## Calculated gap between filled and empty levels and maximum atomic spin moment for niobium-doped crystals that contain oxygen

Below are the gap between filled and empty levels and maximum atomic spin moment for 7 niobium-doped crystals that contain oxygen. All values were calculated with HSE06@PBE using GPAW. The crystal structures were relaxed beforehand with PBE, a different method from the one used for these values.

| crystal | crystal structure | defect | gap between filled and empty levels (eV) | max. spin moment of an atom (μB) |
|---|---|---|---|---|
| Hf2SiGeO8 | I-4 | Nb-doped, cell of 24 atoms | 2.675 | 0.75 |
| HfGeO4 | I4_1/a | Nb-doped, cell of 24 atoms | 2.304 | 0.73 |
| Zr2HfSiO8 | Cmmm | Nb-doped, cell of 48 atoms | 2.044 | 0.66 |
| Zr3HfO8 | P-42m | Nb-doped, cell of 24 atoms | 1.760 | 0.72 |
| Sr2Hf7O16 | R-3 | Nb-doped, cell of 25 atoms | 1.601 | 0.65 |
| ZrHfGe2O8 | I-4 | Nb-doped, cell of 24 atoms | 1.318 | 0.65 |
| ZrO2 | P2_1/c | Nb-doped, cell of 24 atoms | 1.211 | 0.63 |

For the gap between filled and empty levels, the extremes are Nb-doped Hf2SiGeO8 at 2.675 eV and Nb-doped ZrO2 at 1.211 eV. A larger maximum atomic spin moment mostly goes with a larger gap between filled and empty levels in this table. The tendency does not hold for Nb-doped Zr3HfO8 and Nb-doped Zr2HfSiO8: Nb-doped Zr3HfO8 has the larger maximum atomic spin moment, 0.72 μB against 0.66 μB, but a smaller gap between filled and empty levels, 1.760 eV against 2.044 eV. Grouping the crystals helps here: the 4 that contain zirconium have a mean gap between filled and empty levels of 1.583 eV, the rest a mean of 2.193 eV.